Below are ionisation energy, effective electron mass and effective hole mass of 10 sheets that contain zirconium, calculated with PBE+D3(BJ) using VASP 6.6.1.

```
crystal             form  ionisation energy (eV)  electron mass (mₑ)  hole mass (mₑ)
Zr3HfSe8        2 layers                    5.50                0.33            0.17
ZrHf3Se8        2 layers                    5.45                0.32            0.18
Zr2Se3S         2 layers                    5.63                0.38            0.19
ZrHf3Se4S4  single layer                    5.72                0.36            0.20
ZrSeS       single layer                    5.80                0.41            0.20
ZrHf3S8         2 layers                    6.32                0.42            0.26
ZrHf2S6         2 layers                    6.33                0.46            0.26
ZrTiN2Cl2       2 layers                    6.61                0.33            0.32
ZrNCl           2 layers                    6.59                0.57            1.42
ZrHf3N4Cl4      2 layers                    6.56                0.63            2.35
```

ZrHf3N4Cl4 has the largest effective hole mass (2.35 mₑ), Zr3HfSe8 the smallest (0.17 mₑ). Where the effective hole mass is larger, the ionisation energy is mostly higher as well. An exception: ZrHf3N4Cl4 has a larger effective hole mass than ZrTiN2Cl2 (2.35 mₑ, 0.32 mₑ), and still its ionisation energy is lower (6.56 eV, 6.61 eV). The 3 crystals that contain chlorine have a mean effective hole mass of 1.36 mₑ, the others 0.21 mₑ.